Here are 9 crystals of space group P1 that contain phosphorus, each with its volume per atom and density as calculated with r2SCAN in the unnamed plane-wave code.

```
crystal        volume per atom (Å³)  density (g/cm³)
Mg2GeSnAsP3                  24.143             3.51
Ga4In2As3P3                  23.200             4.93
GaIn5As2P4                   25.612             4.96
Nb4As3P                      17.177             7.58
Al2Ga3InAs4P2                22.797             4.49
PtSi3P2                      17.148             5.51
Ga6In6Sb9As2P                30.050             5.49
Ga6In6Sb9AsP2                29.740             5.44
AlGaIn4As4P2                 25.536             4.97
```

The volume per atom and the density show no clear relation in this table. Mean atomic mass over volume per atom gives the density. Using u and Å³, a factor of 1.6605 turns this into g/cm³. Nb4As3P and PtSi3P2 have nearly the same volume per atom (17.177 Å³ and 17.148 Å³) but clearly different density (7.58 g/cm³ and 5.51 g/cm³).